### Densities of states near the Fermi level of crystals that contain tungsten

Table 1 gives calculated values of densities of states near the Fermi level for 20 crystals that contain tungsten. The calculations used PBE and were run in GPAW 26.7.0. The crystal structures were relaxed beforehand with LDA. Mean atomic masses are fixed by the composition. They do not depend on the calculations.

| crystal | mean atomic mass (u) | DOS within 0.2 eV of the Fermi level (states/eV per atom) |
|---|---|---|
| TiWO5 (Amm2) | 45 | 0.085 |
| NbWO4 (I-4m2) | 57 | 0.230 |
| TiWSi4 (F222) | 57 | 0.324 |
| WMoSi4 (Cmmm) | 65 | 0.081 |
| WTeSe3O3 (Cmm2) | 75 | 0.604 |
| WP2 (Cmc2_1) | 82 | 0.180 |
| TaNbWC3 (P3m1) | 82 | 0.390 |
| NbW2C2N (P3m1) | 83 | 0.207 |
| TaNbW2CN3 (P4mm) | 87 | 0.362 |
| HfTiW2Si4 (Pmm2) | 88 | 0.394 |
| TaCo6W (P-6m2) | 90 | 0.909 |
| TaNbWP3 (P3m1) | 92 | 0.353 |
| TaWMoP3 (P3m1) | 92 | 0.444 |
| CoWAs (P4/nmm) | 106 | 0.875 |
| ZrV2W3 (Cmmm) | 124 | 0.914 |
| Nb2W3Mo2 (C2/m) | 133 | 0.458 |
| WMo (Cmmm) | 140 | 0.526 |
| W2Mo (Cmme) | 155 | 0.521 |
| W2Mo (P-3m1) | 155 | 0.495 |
| W2Te (P-3m1) | 165 | 0.853 |

Crystals with a higher density of states near the Fermi level tend to have a higher mean atomic mass. WTeSe3O3 runs against this tendency when compared with TaNbWP3. Its density of states near the Fermi level is higher, with 0.604 states/eV per atom as opposed to 0.353 states/eV per atom. Its mean atomic mass, however, is lower, with 75 u as opposed to 92 u. A further exception is TaCo6W, which has a higher density of states near the Fermi level than W2Mo (P-3m1) (0.909 states/eV per atom against 0.495 states/eV per atom). Its mean atomic mass, however, is lower, at 90 u against 155 u.